For 10 crystals that contain strontium, Debye temperature, band gap and elastic constant C44 were computed at the r2SCAN level using VASP and are summarized in the table.

```
crystal           structure  elastic Debye temperature (K)  band gap (eV)  C44 (GPa)
K5Sr2P3              I4/mmm                            248           0.88         13
SrAuO2               P4/mmm                            320           0.00         25
SrAgO2               P4/mmm                            392           0.00         28
SrPd2           cubic Laves                            253           0.00         43
Sr2InSbO6            P4/mmm                            490           0.55         52
SrCuO2               P4/mmm                            496           0.00         55
SrO               rock salt                            444           3.75         55
SrWO3      cubic perovskite                            452           0.00         55
Sr2Ti2O5             P4/mmm                            583           0.00         74
SrTiO3     cubic perovskite                            705           2.26        122
```

The data show a general trend of elastic constant C44 rising with Debye temperature. For Sr2InSbO6 and SrO the trend does not hold: Sr2InSbO6 has the higher Debye temperature (490 K, 444 K for SrO), and its elastic constant C44 of 52 GPa is lower than the 55 GPa of SrO. The highest Debye temperature is found for SrTiO3, the lowest Debye temperature for K5Sr2P3.